## Results for crystals that contain arsenic: formation energy, mean nearest-neighbour distance and density

I calculated the formation energy, mean nearest-neighbour distance and density of 9 crystals that contain arsenic with PBEsol, using VASP, and the values are collected below.

| crystal | structure | formation energy (eV/atom) | mean nearest-neighbour distance (Å) | density (g/cm³) |
|---|---|---|---|---|
| Al4SbAsP2 | R3m | -0.37 | 2.421 | 3.3 |
| FeSiAs | half-Heusler | -0.18 | 2.377 | 6.4 |
| Ga2In4As3N3 | Cm | 0.01 | 2.216 | 6.2 |
| ScVAs2 | R-3m | -0.80 | 2.573 | 5.8 |
| LaLuTaAsO8 | Cm | -2.76 | 1.941 | 7.8 |
| Mg12BiAs6P | R-3m | -0.39 | 2.660 | 3.4 |
| Co2Pd2BiSbAs2 | Pmm2 | -0.20 | 2.506 | 9.8 |
| SrZn2As2 | P-3m1 | -0.65 | 2.641 | 5.6 |
| Mg3GaAs | Pm-3m | 0.08 | 2.694 | 2.9 |

The formation energy ranges from -2.76 eV/atom for LaLuTaAsO8 to 0.08 eV/atom for Mg3GaAs. I find no clear link between the density and the formation energy in this set.